Let's look at 7 films with (110) faces. We use GPAW 26.7.0 with PBEsol to calculate their mean nearest-neighbour distance and surface energy, and the table sums them up.

```
crystal         crystal structure    film  mean nearest-neighbour distance (Å)  surface energy (J/m²)
Li(110)                       fcc  10.7 Å                                 3.03                    0.6
Al(110)                       fcc  14.2 Å                                 2.80                    1.1
NbMo(110)               CsCl type   9.0 Å                                 2.70                    2.8
SrGa2CdPd(110)             P4/nmm   8.8 Å                                 2.68                    1.0
TaW(110)                     Cmme   7.9 Å                                 2.63                    3.5
KF(110)                 rock salt   5.6 Å                                 2.59                    0.4
CdGeP2(110)                 I-42d   6.1 Å                                 2.35                    0.7
```

Of all these crystals, KF(110) shows the lowest surface energy at 0.4 J/m², while TaW(110) reaches 3.5 J/m², the highest surface energy here. Surface energy goes up and down with no clear relation to mean nearest-neighbour distance in these crystals. For NbMo(110) we find a mean nearest-neighbour distance of 2.70 Å and a surface energy of 2.8 J/m². For SrGa2CdPd(110) the mean nearest-neighbour distance is about the same, 2.68 Å, but the surface energy is clearly different, 1.0 J/m².